## Computed elastic constant C44, effective hole mass and Debye temperature for crystals that contain sulfur

We calculated the elastic constant C44, effective hole mass and Debye temperature of 6 crystals that contain sulfur using LDA as implemented in the unnamed code, and the results are collected in the following table.

<table>
<tr><th>crystal</th><th>structure</th><th>C44 (GPa)</th><th>hole mass (mₑ)</th><th>elastic Debye temperature (K)</th></tr>
<tr><td>TeSO6</td><td>R-3</td><td>227</td><td>2.20</td><td>794.13</td></tr>
<tr><td>YNbSiGeS8</td><td>I-4m2</td><td>36</td><td>1.04</td><td>383.00</td></tr>
<tr><td>ScAlGa2S6</td><td>R3</td><td>32</td><td>1.13</td><td>394.81</td></tr>
<tr><td>Zn6TeSe3S2</td><td>P3m1</td><td>25</td><td>0.26</td><td>289.25</td></tr>
<tr><td>Mg6TeSe3S2</td><td>P3m1</td><td>13</td><td>0.47</td><td>248.59</td></tr>
<tr><td>BiPS4</td><td>I-4</td><td>12</td><td>0.60</td><td>168.67</td></tr>
</table>

A higher elastic constant C44 is mostly found in crystals whose Debye temperature is also higher. For ScAlGa2S6 and YNbSiGeS8 the tendency does not hold. With 394.81 K, the Debye temperature of ScAlGa2S6 is higher than the 383.00 K of YNbSiGeS8, yet its elastic constant C44, 32 GPa, is lower than 36 GPa. Among the crystals in the table, TeSO6 has the highest elastic constant C44 (227 GPa), whereas BiPS4 has the lowest (12 GPa).